We calculated the density and lattice parameter a of 9 crystals of space group Pm-3m that contain selenium. The method was MACE-MPA-0, and the program was MACE. The mean atomic mass comes from the formula alone, not from the calculations.

| crystal | density (g/cm³) | a (Å) | mean atomic mass (u) |
|---|---|---|---|
| Pb4TeSe3 | 7.83 | 6.33 | 149 |
| Pb4Se3S | 7.71 | 6.18 | 137 |
| SnPb3Se4 | 7.41 | 6.19 | 132 |
| ZnPb3Se4 | 7.51 | 6.05 | 125 |
| Ba4Se3O | 4.88 | 6.49 | 100 |
| Y3BiSe4 | 6.44 | 5.89 | 99 |
| Sn4Se3S | 5.70 | 6.01 | 93 |
| Ge4Se3S | 5.24 | 5.62 | 70 |
| Ca4Se3O | 3.59 | 5.76 | 52 |

Ba4Se3O has the largest lattice parameter a in the table, 6.49 Å. Ge4Se3S has the smallest, 5.62 Å. Crystals with a larger lattice parameter a mostly have a higher mean atomic mass as well. There are exceptions. Among the departures from this tendency is Ba4Se3O. Its lattice parameter a of 6.49 Å exceeds the 6.18 Å of Pb4Se3S, whereas its mean atomic mass (100 u) is lower than the 137 u found for Pb4Se3S. Split the table in two. The 4 crystals that contain lead have a mean lattice parameter a of 6.19 Å. The remaining ones average 5.95 Å. The series Ge4Se3S 5.62 Å, Sn4Se3S 6.01 Å, Pb4Se3S 6.18 Å replaces one element by heavier members of its group. The lattice parameter a rises each time.